This screening covered 6 crystals of space group I4/mmm. Their shear modulus and mean nearest-neighbour distance were computed with MACE-MPA-0 in MACE 0.3.16 and are collected in the table.

```json
[
  {"crystal": "Cs5RbBr2O2", "shear modulus (GPa)": 10, "mean nearest-neighbour distance (Å)": 3.1145},
  {"crystal": "SnPb4Se5", "shear modulus (GPa)": 21, "mean nearest-neighbour distance (Å)": 3.0734},
  {"crystal": "HfCo2Pt2", "shear modulus (GPa)": 35, "mean nearest-neighbour distance (Å)": 2.5734},
  {"crystal": "V7Cu", "shear modulus (GPa)": 46, "mean nearest-neighbour distance (Å)": 2.5466},
  {"crystal": "TaCr2W2", "shear modulus (GPa)": 95, "mean nearest-neighbour distance (Å)": 2.6435},
  {"crystal": "Mn2FeCo5", "shear modulus (GPa)": 73, "mean nearest-neighbour distance (Å)": 2.4693}
]
```

The shear modulus ranges from 10 GPa for Cs5RbBr2O2 to 95 GPa for TaCr2W2. Sorting the table by mean nearest-neighbour distance shows the shear modulus mostly decreasing as the mean nearest-neighbour distance increases. The trend has exceptions. TaCr2W2 has a larger mean nearest-neighbour distance than V7Cu (2.6435 Å against 2.5466 Å), yet its shear modulus, 95 GPa, is higher than that of V7Cu, 46 GPa.